## A table of bulk modulus, volume per atom and transverse speed of sound for crystals that contain antimony

We calculated the bulk modulus, volume per atom and transverse speed of sound for 17 crystals that contain antimony and collected the results in the table below. The method was PET-OMat-S, and the program was UPET.

```
crystal,structure,bulk modulus (GPa),volume per atom (Å³),transverse speed of sound (km/s)
Ti4CoIr3Sb4,P-43m,151.6,19.041,2.46
MnPtSb,P-43m,100.4,20.673,1.59
Al7Sb2As2P3,R3m,64.2,24.063,3.29
Al2SbAs,Pmn2_1,57.0,26.681,2.94
Ga7Sb3P4,R3m,56.7,24.631,2.70
Ca3Ag3SbAs2,P-62m,55.4,22.961,2.34
Al3GaSb2As2,Amm2,55.4,26.793,2.79
Ga6Sb3AsP2,P31m,53.5,25.860,2.52
Al5Sb4P,R3m,52.9,28.233,2.76
AlGa3Sb2As2,P1,52.3,26.892,2.57
In2B3Sb3As2,Cm,51.7,21.248,1.92
Al3Ga2Sb4P,R3m,51.6,28.103,2.63
AlIn5SbAs4P,Pm,48.9,29.028,2.23
Ga5InSb5As,Cm,43.6,29.937,2.24
Ga3In3Sb5As,Cm,41.2,32.044,2.05
GaIn2Sb3,Imm2,37.6,34.255,1.90
Ge2BiSb3Te8,Cm,30.6,31.339,1.17
```

Of all the crystals, GaIn2Sb3 had the largest volume per atom (34.255 Å³), while Ti4CoIr3Sb4 had the smallest (19.041 Å³). When we sorted the crystals by volume per atom, the bulk modulus mostly went the other way: where the volume per atom was larger, the bulk modulus was usually lower.

Not all crystals followed this. Compared with In2B3Sb3As2, Al2SbAs had a larger volume per atom, 26.681 Å³ against 21.248 Å³, and still a higher bulk modulus, 57.0 GPa against 51.7 GPa. Among the crystals, 5 contain indium. Their mean volume per atom was 29.302 Å³, while the others had a mean volume per atom of 25.439 Å³.